This table gives calculated values of the density of states near the Fermi level, change in volume per atom and distance to the site's neighbours for 15 point defects in crystals that contain nickel, obtained with LDA in CP2K 2026.2.

| crystal | crystal structure | defect | DOS within 0.4 eV of the Fermi level (states/eV per atom) | change in volume (%) | mean distance to neighbours (Å) |
|---|---|---|---|---|---|
| Ni4Si3Ge | R3 | 25% Fe | 0.366 | -2.14 | 2.54 |
| Al5Ni2 | I4/mmm | 20% Zn | 0.363 | -1.28 | 2.49 |
| Ni2SiGe | P2_1/m | 25% Co | 0.300 | -0.88 | 2.47 |
| ZrNi2 | cubic Laves | 25% Sc | 0.892 | -0.84 | 2.84 |
| AlNi | Cmmm | 25% Mn, +1.6% biaxial strain in the (110) plane | 0.385 | 0.23 | 2.48 |
| Ti3NiSi4 | Pm | 6.25% Ge | 0.508 | 0.40 | 2.59 |
| CoNiSi4 | R-3m | 6.25% Ge | 0.198 | 0.94 | 2.33 |
| Co2NiS4 | spinel | Cu-doped, cell of 28 atoms | 0.497 | 1.22 | 2.19 |
| Ni2Cu2N | P4/mmm | 25% Al | 0.456 | 1.26 | 1.91 |
| LaNi5 | P6/mmm | 10% Zn | 1.019 | 1.98 | 2.41 |
| TiCoNiSi6 | P3m1 | 16.7% Ga | 0.348 | 2.50 | 2.56 |
| Co3NiSi8 | Pm-3m | 12.5% As | 0.248 | 2.80 | 2.34 |
| NiS | R3m | 16.7% Cl | 0.599 | 3.84 | 2.53 |
| Al2CoNi4Si3 | Amm2 | 12.5% Ag | 0.381 | 4.91 | 2.65 |
| NiSi | P2_13 | 12.5% Sn | 0.367 | 5.69 | 2.55 |

In this set of crystals, change in volume per atom and density of states near the Fermi level appear to be unrelated.